For 9 crystals of four elements, the table gives transverse speed of sound, bulk modulus and volume per atom. The values come from PET-OMAD-S calculations that I run in UPET 0.3.1. No calculation goes into the mean atomic mass. The formula fixes it.

```
crystal     structure  transverse speed of sound (km/s)  bulk modulus (GPa)  volume per atom (Å³)  mean atomic mass (u)
Hf2SiGeO8        Pmmm                               3.6                 227                 10.67                  48.8
Al4SbAs2P       P-42m                               3.1                  66                 23.68                  51.3
In2Cu3RhO6       C2/m                               2.4                 142                 12.93                  51.6
AlGa6As5N2         Cm                               2.9                  80                 18.75                  60.6
Cs3KPd2Cl8       Fmmm                               1.5                  12                 34.16                  66.7
BeAg2SnSe4      I-42m                               1.7                  57                 23.77                  82.4
Li2YSbTe4        P2/m                               2.1                  34                 27.45                  91.9
MgCd6Te6Se         Cm                               1.5                  40                 33.18                 110.2
SnPb3Se2S2       Pmmm                               1.8                  52                 26.59                 120.3
```

I see a tendency for the bulk modulus to be lower in crystals whose volume per atom is larger. MgCd6Te6Se and Li2YSbTe4 go against this: MgCd6Te6Se has the larger volume per atom (33.18 Å³ against 27.45 Å³), yet its bulk modulus is higher, 40 GPa against 34 GPa. The bulk modulus ranges from 12 GPa for Cs3KPd2Cl8 up to 227 GPa for Hf2SiGeO8.